Calculated outward shift of the neighbours, maximum shift of a host atom and defect formation energy for point defects in crystals that contain indium

Below are outward shift of the neighbours, maximum shift of a host atom and defect formation energy for 10 point defects in crystals that contain indium. All values come from MACE-MPA-0 calculations run in MACE.

| crystal | crystal structure | defect | mean outward shift of neighbours (Å) | max. shift of a host atom (Å) | defect formation energy (eV) |
|---|---|---|---|---|---|
| ZnAlInSe4 | I-4 | Al vacancy, cell of 34 atoms | 0.0 | 0.112 | 4.6 |
| InF3 | R-3c | F vacancy, cell of 31 atoms | 0.1 | 0.236 | 0.6 |
| ScInN2 | R-3m | In vacancy, +2% biaxial strain in the (0001) plane, cell of 27 atoms | 0.2 | 0.161 | 1.0 |
| Ga3In2As4P | R3m | As vacancy (site 4 of 4), cell of 29 atoms | −0.3 | 0.674 | 2.7 |
| Al2In2PN3 | Pm | Al-on-In antisite (next to 2 N and 2 P), −2.4% biaxial strain in the (001) plane, cell of 32 atoms | −0.2 | 0.299 | −3.0 |
| Ga3InSb3As | Amm2 | Ga vacancy (next to 2 As and 2 Sb), cell of 31 atoms | −0.1 | 0.278 | 1.3 |
| Ga3In2N5 | R3m | In-on-Ga antisite (site 3 of 3), cell of 30 atoms | 0.2 | 0.172 | 1.0 |
| In3SbP2 | I-4m2 | Sb vacancy, cell of 29 atoms | −0.5 | 0.612 | 1.1 |
| InCuO2 | P6_3/mmc | Cu vacancy, cell of 31 atoms | 0.1 | 0.083 | 0.7 |
| AlInSbAs | Pmm2 | In-on-Al antisite, cell of 32 atoms | 0.2 | 0.170 | 0.3 |

A larger outward shift of the neighbours tends to come with a smaller maximum shift of a host atom. The trend does not always hold. The In-on-Ga antisite in Ga3In2N5 has a larger outward shift of the neighbours than the Al vacancy in ZnAlInSe4 (0.2 Å against 0.0 Å), yet its maximum shift of a host atom is larger: 0.172 Å compared with 0.112 Å. Crystals that contain phosphorus, 3 in number, average 0.528 Å in maximum shift of a host atom, compared with 0.173 Å for the rest. The largest maximum shift of a host atom belongs to the As vacancy in Ga3In2As4P with 0.674 Å, the smallest maximum shift of a host atom to the Cu vacancy in InCuO2 with 0.083 Å. The energies refer to neutral defects and to atoms taken from or returned to the pure elements.